**Results for crystals of space group P-4m2 that contain oxygen: formation energy and band gap**

Listed below are the formation energy and band gap of 8 crystals of space group P-4m2 that contain oxygen, as calculated with PBE in VASP. The mean atomic mass is taken from the formula of each crystal rather than from the calculations.

| crystal | mean atomic mass (u) | formation energy (eV/atom) | band gap (eV) |
|---|---|---|---|
| ZrTa2NbO8 | 56.2 | −2.58 | 0.00 |
| Hf2TiNbO8 | 52.1 | −3.06 | 0.00 |
| Ta2NbSiO8 | 50.9 | −2.20 | 0.00 |
| Zr2TiNbO8 | 37.6 | −3.01 | 0.00 |
| Li4Hf2SiGeO10 | 35.9 | −2.64 | 4.51 |
| Zr3SiO8 | 35.8 | −2.93 | 1.64 |
| Li4Zr2SiGeO10 | 26.2 | −2.60 | 4.37 |
| Li4Ti2SiGeO10 | 21.3 | −2.52 | 3.36 |

In most cases, the crystal with the higher mean atomic mass has the smaller band gap. This does not hold for Li4Hf2SiGeO10 and Li4Ti2SiGeO10. The mean atomic mass of Li4Hf2SiGeO10 is higher (35.9 u against 21.3 u), but its band gap of 4.51 eV is larger than the 3.36 eV of Li4Ti2SiGeO10.

Keep in mind that PBE usually gives band gaps smaller than the measured values.